# Density and mean nearest-neighbour distance of crystals that contain yttrium

Below are 8 crystals that contain yttrium. Their density and mean nearest-neighbour distance were calculated with PET-OMAD-S. The program was UPET. Unlike the other values, the mean atomic mass is fixed by the formula.

```
crystal              density (g/cm³)  mean nearest-neighbour distance (Å)  mean atomic mass (u)
Y2CdS4 (I-42d)                 4.222                                 2.60                 59.78
YTaO4 (Imm2)                   4.256                                 1.94                 55.64
Y3AlO6 (Cm)                    4.666                                 2.01                 38.97
LiYAgP2 (Pmmm)                 5.292                                 2.52                 53.13
Y2ScAl2In3N8 (Cmm2)            6.377                                 2.20                 45.83
YAgTe2 (P-42_1m)               6.649                                 2.89                112.99
YCd (CsCl type)                6.659                                 3.19                100.66
Y2AgGe2 (P4/mbm)               6.835                                 2.72                 86.19
```

As a rule, a larger mean nearest-neighbour distance goes with a higher mean atomic mass in this table. Compare Y2ScAl2In3N8 with YTaO4. Y2ScAl2In3N8 has a mean nearest-neighbour distance of 2.20 Å, YTaO4 one of 1.94 Å. Still, Y2ScAl2In3N8 has a lower mean atomic mass, with 45.83 u against 55.64 u. The largest mean nearest-neighbour distance in the table belongs to YCd, at 3.19 Å. The smallest belongs to YTaO4, at 1.94 Å.